**Table of density, mean nearest-neighbour distance and density of states near the Fermi level: crystals that contain silver**

For 10 crystals that contain silver, GPAW 26.7.0 calculations at the PBEsol level give the density, mean nearest-neighbour distance and density of states near the Fermi level shown below.

| crystal | structure | density (g/cm³) | mean nearest-neighbour distance (Å) | DOS within 0.2 eV of the Fermi level (states/eV per atom) |
|---|---|---|---|---|
| Cs2RbAgF6 | Fm-3m | 4.67 | 2.3790 | 0.971 |
| CuAg | P2_1/m | 10.07 | 2.5654 | 0.275 |
| NiCuAgSn | Pmm2 | 9.79 | 2.6250 | 0.412 |
| Ni3Ag3Sn2 | Amm2 | 10.02 | 2.6581 | 0.565 |
| NbCoAgRh | Pmmm | 10.64 | 2.6679 | 0.254 |
| InAgAu4 | P-6m2 | 15.63 | 2.7340 | 0.280 |
| GaAgTeSe | P3m1 | 7.28 | 2.7534 | 0.362 |
| Ag2PdSn | P3m1 | 10.21 | 2.7576 | 0.317 |
| Ag2PdSn | P2_1/m | 10.64 | 2.7915 | 0.346 |
| InAg3 | Pmm2 | 10.24 | 2.8744 | 0.282 |

A higher density tends to go with a lower density of states near the Fermi level. Compare Ag2PdSn (P2_1/m) with CuAg. With 10.64 g/cm³, Ag2PdSn (P2_1/m) has the higher density (against 10.07 g/cm³), yet its density of states near the Fermi level of 0.346 states/eV per atom is higher than the 0.275 states/eV per atom of CuAg.

Ni3Ag3Sn2 and GaAgTeSe are another exception. Ni3Ag3Sn2 has the higher density (10.02 g/cm³ against 7.28 g/cm³), yet its density of states near the Fermi level is higher than that of GaAgTeSe (0.565 states/eV per atom against 0.362 states/eV per atom). With almost equal densities, 10.07 g/cm³ and 10.02 g/cm³, CuAg and Ni3Ag3Sn2 still differ clearly in density of states near the Fermi level: 0.275 states/eV per atom against 0.565 states/eV per atom.